Computed gap between filled and empty levels and distance to the site's neighbours for point defects in crystals that contain oxygen

I computed the gap between filled and empty levels and distance to the site's neighbours of 8 point defects in crystals that contain oxygen at the PBE level with VASP, and the table below summarizes the values.

| crystal | crystal structure | defect | gap between filled and empty levels (eV) | mean distance to neighbours (Å) |
|---|---|---|---|---|
| ZrHfGe2O8 | I-4 | Si-doped, cell of 24 atoms | 3.93 | 1.6815 |
| HfO2 | P4_2/nmc | Ti-doped, −3% biaxial strain in the (001) plane, cell of 24 atoms | 3.27 | 1.8892 |
| Ga2O3 | R-3c | In-doped, cell of 40 atoms | 2.17 | 2.1664 |
| MnO2 | P4_2nm | Pb-doped, cell of 36 atoms | 0.40 | 2.1123 |
| Zn2CdO3 | P3m1 | Mg-doped, cell of 36 atoms | 0.14 | 2.0144 |
| Mg2ZnO3 | C2/c | In-doped, cell of 36 atoms | 0.00 | 2.2307 |
| Ta2O5 | Cmmm | 10% F | 0.00 | 2.2484 |
| InGaZnO4 | R3m | Cd-doped, cell of 28 atoms | 0.00 | 2.1695 |

Of the crystals in the table, 3 contain zinc. Their mean gap between filled and empty levels is 0.05 eV, while that of the others is 1.95 eV. As a rule, though with some exceptions, I find a smaller distance to the site's neighbours for crystals whose gap between filled and empty levels is larger. This does not hold for In-doped Ga2O3 and Mg-doped Zn2CdO3. Although the gap between filled and empty levels of In-doped Ga2O3 is larger (2.17 eV compared with 0.14 eV), its distance to the site's neighbours of 2.1664 Å is larger than the 2.0144 Å of Mg-doped Zn2CdO3.